Results for crystals of space group P4/mmm: density and volume per atom

The values of density and volume per atom shown here for 14 crystals of space group P4/mmm were obtained from calculations with PBE, run in VASP 6.6.1. The mean atomic mass in the table comes from the formula of each crystal rather than from the calculations.

\begin{tabular}{lrrr}
\hline
crystal & mean atomic mass (u) & density (g/cm³) & volume per atom (Å³) \\
\hline
KNbI2 & 96.5 & 5.75 & 27.9 \\
B2Te & 49.7 & 4.16 & 19.9 \\
Na2Sb & 55.9 & 2.75 & 33.8 \\
Si4Sn & 46.2 & 3.37 & 22.8 \\
ZnCdF4 & 42.3 & 4.53 & 15.5 \\
Zr3Cd2 & 99.7 & 5.05 & 32.8 \\
NbBiF & 107.0 & 8.43 & 21.1 \\
SrW3 & 159.8 & 13.51 & 19.6 \\
PtWSe4 & 115.8 & 9.62 & 20.0 \\
ZrInS3 & 60.4 & 3.84 & 26.1 \\
KZnI3 & 97.0 & 4.19 & 38.5 \\
Y2Be2Pb & 80.6 & 5.86 & 22.9 \\
Ga3P & 60.0 & 5.62 & 17.7 \\
VPdCl4 & 49.9 & 3.61 & 23.0 \\
\hline
\end{tabular}

Among these crystals, SrW3 has the highest density, 13.51 g/cm³, and Na2Sb has the lowest, 2.75 g/cm³. Crystals with a higher mean atomic mass tend to have a higher density as well, though not in every case. The comparison of Na2Sb with ZnCdF4 runs against the tendency: the mean atomic mass of Na2Sb is higher (55.9 u against 42.3 u), whereas its density is lower (2.75 g/cm³ against 4.53 g/cm³). It may seem surprising that Na2Sb is less dense than ZnCdF4 while having heavier atoms. The explanation is the volume per atom: 33.8 Å³ for Na2Sb against 15.5 Å³ for ZnCdF4, which more than makes up for the extra mass.